## Point defects in crystals that contain germanium: distance to the site's neighbours and density of states near the Fermi level

Entries: 8 point defects in crystals that contain germanium. For each, distance to the site's neighbours and density of states near the Fermi level as calculated with r2SCAN (VASP 6.6.1).

| crystal | crystal structure | defect | mean distance to neighbours (Å) | DOS within 0.4 eV of the Fermi level (states/eV per atom) |
|---|---|---|---|---|
| GeSn3C2 | P6_3mc | 16.7% Ga | 2.161 | 0.119 |
| Si5GeC4 | Imm2 | 25% B | 2.014 | 0.077 |
| ZrHfGe2S2 | P4mm | Br-doped, cell of 24 atoms | 2.837 | 0.221 |
| Si2GeC | Cm | 16.7% Ga | 2.031 | 0.124 |
| Si4GeSn2C5 | Cm | 12.5% B | 1.776 | 0.054 |
| Ge4SnC | P3m1 | Sb-doped, cell of 24 atoms | 2.596 | 0.178 |
| Pt2SiGe | Pmma | As-doped, cell of 32 atoms | 2.575 | 0.225 |
| Pt8Si5Ge3 | Pm | Bi-doped, cell of 32 atoms | 2.867 | 0.283 |

Of all entries, Bi-doped Pt8Si5Ge3 has the largest distance to the site's neighbours and Si4GeSn2C5 with 12.5% B the smallest (2.867 Å and 1.776 Å). Crystals with a larger distance to the site's neighbours mostly have a higher density of states near the Fermi level as well. GeSn3C2 with 16.7% Ga and Si2GeC with 16.7% Ga go against the trend. Distance to the site's neighbours: 2.161 Å and 2.031 Å. Density of states near the Fermi level: 0.119 states/eV per atom and 0.124 states/eV per atom, so the density of states near the Fermi level of GeSn3C2 with 16.7% Ga is lower. Averaged over the 5 crystals that contain carbon, the distance to the site's neighbours is 2.116 Å. Over the rest it is 2.760 Å.